# Computed reflectance at 589 nm, extinction coefficient at 589 nm and extinction coefficient at 193 nm for crystals that contain sulfur

The table below lists the reflectance at 589 nm, extinction coefficient at 589 nm and extinction coefficient at 193 nm of 14 crystals that contain sulfur, calculated at the r2SCAN+D3(BJ) level with VASP.

| crystal | structure | reflectance at 589 nm (%) | extinction coefficient at 589 nm | extinction coefficient at 193 nm |
|---|---|---|---|---|
| SiSbS3 | R-3 | 36 | 0.45 | 1.4 |
| HfS2 | P6_3/mmc | 32 | 0.96 | 1.7 |
| Si2Sb2TeS5 | P1 | 38 | 0.68 | 1.7 |
| Zr2PtS6 | P-31m | 39 | 1.47 | 1.7 |
| TiS2 | P6_3/mmc | 28 | 0.96 | 1.8 |
| SiS2 | CdI2 type | 23 | 0.00 | 1.9 |
| SiSbTe2S | P1 | 45 | 1.64 | 1.9 |
| TaS2 | R-3m | 39 | 1.93 | 2.0 |
| ZrS2 | P6_3/mmc | 29 | 0.92 | 2.0 |
| AgAuS2 | C2/m | 44 | 2.31 | 2.0 |
| ZrS2 | CdI2 type | 38 | 0.76 | 2.1 |
| TiSn3Se7S | Pm | 31 | 0.89 | 2.3 |
| SnS2 | P6_3mc | 26 | 0.03 | 2.4 |
| SnS2 | P6_3/mmc | 32 | 0.68 | 2.5 |

Among the crystals in the table, SnS2 (P6_3/mmc) has the highest extinction coefficient at 193 nm (2.5), whereas SiSbS3 has the lowest (1.4). The reflectance at 589 nm does not follow the extinction coefficient at 193 nm in any evident way across this set. The series TiS2 1.8, ZrS2 (P6_3/mmc) 2.0, HfS2 1.7 shows an extinction coefficient at 193 nm that rises at some steps down the group and falls at others. For the 3 crystals that contain tin, the mean extinction coefficient at 193 nm amounts to 2.4, whereas the other crystals have a mean of 1.8.